The table below lists the net spin moment per atom and density of states near the Fermi level of 8 films with (001) faces, all calculated with PBEsol in VASP 6.6.1.

| crystal | crystal structure | film | net moment per atom (μB) | DOS within 0.2 eV of the Fermi level (states/eV per atom) |
|---|---|---|---|---|
| MnSe(001) | rock salt | 13.1 Å | 2.188 | 0.634 |
| Co(001) | fcc | 19.1 Å | 1.631 | 1.149 |
| Fe2Ni3(001) | – | 9 Å, Fe at the surface | 1.437 | 1.283 |
| Co2Rh(001) | – | 12 Å, Co at the surface | 1.321 | 1.486 |
| CoRh(001) | C2/m | 7.9 Å | 1.225 | 1.473 |
| CoCu(001) | P2/m | 22.3 Å | 0.799 | 0.965 |
| Ni(001) | fcc | 13.9 Å | 0.624 | 1.689 |
| Ti2CrN3(001) | Immm | 4.4 Å | 0.373 | 0.682 |

The net spin moment per atom does not appear to follow the density of states near the Fermi level in any clear way for this set of crystals. Of all the crystals in the table, MnSe(001) has the largest net spin moment per atom, at 2.188 μB, and Ti2CrN3(001) has the smallest, at 0.373 μB.